Calculations with PET-OMAD-S in UPET 0.3.1 were carried out for 14 crystals of space group R3m, and the resulting volume per atom, density and formation energy are collected below. Mean atomic masses are given for reference and were obtained from the formulae, not from the calculations.

```json
[
  {"crystal": "NaAgBrCl", "mean atomic mass (u)": 62, "volume per atom (Å³)": 22.74, "density (g/cm³)": 4.50, "formation energy (eV/atom)": -1.06},
  {"crystal": "Mg3Cd4Se5S2", "mean atomic mass (u)": 70, "volume per atom (Å³)": 26.26, "density (g/cm³)": 4.43, "formation energy (eV/atom)": -0.87},
  {"crystal": "Nb3VC2N2", "mean atomic mass (u)": 48, "volume per atom (Å³)": 10.28, "density (g/cm³)": 7.71, "formation energy (eV/atom)": -0.87},
  {"crystal": "Zn3Cd2Se2S3", "mean atomic mass (u)": 68, "volume per atom (Å³)": 22.64, "density (g/cm³)": 4.95, "formation energy (eV/atom)": -0.68},
  {"crystal": "Cd7SeS6", "mean atomic mass (u)": 76, "volume per atom (Å³)": 25.20, "density (g/cm³)": 4.98, "formation energy (eV/atom)": -0.62},
  {"crystal": "Cd6HgTe7", "mean atomic mass (u)": 126, "volume per atom (Å³)": 34.31, "density (g/cm³)": 6.11, "formation energy (eV/atom)": -0.34},
  {"crystal": "InCuTeS", "mean atomic mass (u)": 85, "volume per atom (Å³)": 25.57, "density (g/cm³)": 5.49, "formation energy (eV/atom)": -0.27},
  {"crystal": "AlBP2", "mean atomic mass (u)": 25, "volume per atom (Å³)": 15.78, "density (g/cm³)": 2.62, "formation energy (eV/atom)": -0.22},
  {"crystal": "Ga5As2PN2", "mean atomic mass (u)": 56, "volume per atom (Å³)": 17.32, "density (g/cm³)": 5.35, "formation energy (eV/atom)": -0.17},
  {"crystal": "InAlSb2", "mean atomic mass (u)": 96, "volume per atom (Å³)": 31.75, "density (g/cm³)": 5.04, "formation energy (eV/atom)": -0.08},
  {"crystal": "BiSe3", "mean atomic mass (u)": 111, "volume per atom (Å³)": 24.85, "density (g/cm³)": 7.45, "formation energy (eV/atom)": 0.06},
  {"crystal": "In2PN", "mean atomic mass (u)": 69, "volume per atom (Å³)": 20.17, "density (g/cm³)": 5.65, "formation energy (eV/atom)": 0.06},
  {"crystal": "TaSiGeC", "mean atomic mass (u)": 73, "volume per atom (Å³)": 16.55, "density (g/cm³)": 7.37, "formation energy (eV/atom)": 0.29},
  {"crystal": "Si9C5", "mean atomic mass (u)": 22, "volume per atom (Å³)": 12.27, "density (g/cm³)": 3.02, "formation energy (eV/atom)": 0.42}
]
```

A larger volume per atom mostly goes with a higher mean atomic mass. The tendency does not hold for NaAgBrCl compared with TaSiGeC. With volume per atom values of 22.74 Å³ and 16.55 Å³, their mean atomic masses are 62 u and 73 u, so the mean atomic mass of NaAgBrCl is lower. Of the crystals listed, Cd6HgTe7 has the largest volume per atom, at 34.31 Å³, and Nb3VC2N2 the smallest, at 10.28 Å³. These results do not show that every crystal listed can be made. Some of them exist only on paper.